**Computed values of density of states near the Fermi level and mean nearest-neighbour distance for films with (0001) faces**

Values of density of states near the Fermi level and mean nearest-neighbour distance are given for 10 films with (0001) faces. All were obtained from r2SCAN calculations performed with GPAW 26.7.0.

| crystal | crystal structure | film | DOS within 0.2 eV of the Fermi level (states/eV per atom) | mean nearest-neighbour distance (Å) |
|---|---|---|---|---|
| Ag(0001) | hcp | 7.1 Å | 0.29 | 2.89 |
| Bi(0001) | R-3m | 11.6 Å | 0.12 | 3.07 |
| Ti(0001) | – | 12 Å, Ti at the surface | 1.39 | 2.78 |
| Zr(0001) | P6/mmm | 14.5 Å | 1.10 | 2.98 |
| NbSi2(0001) | P6_222 | 13.1 Å | 0.61 | 2.57 |
| Zr3Al(0001) | P6_3/mmc | 10.0 Å | 1.42 | 2.98 |
| LuAl3(0001) | P6_3/mmc | 9.2 Å | 0.61 | 2.82 |
| Ga(0001) | R-3m | 12.3 Å | 0.43 | 2.63 |
| Cu3Sn(0001) | P6_3/mmc | 4.3 Å | 0.51 | 2.59 |
| Ge(0001) | hcp | 10.0 Å | 0.35 | 2.80 |

The values show no systematic dependence of the density of states near the Fermi level on the mean nearest-neighbour distance. Of the crystals listed, Bi(0001) has the largest mean nearest-neighbour distance (3.07 Å) and NbSi2(0001) the smallest (2.57 Å).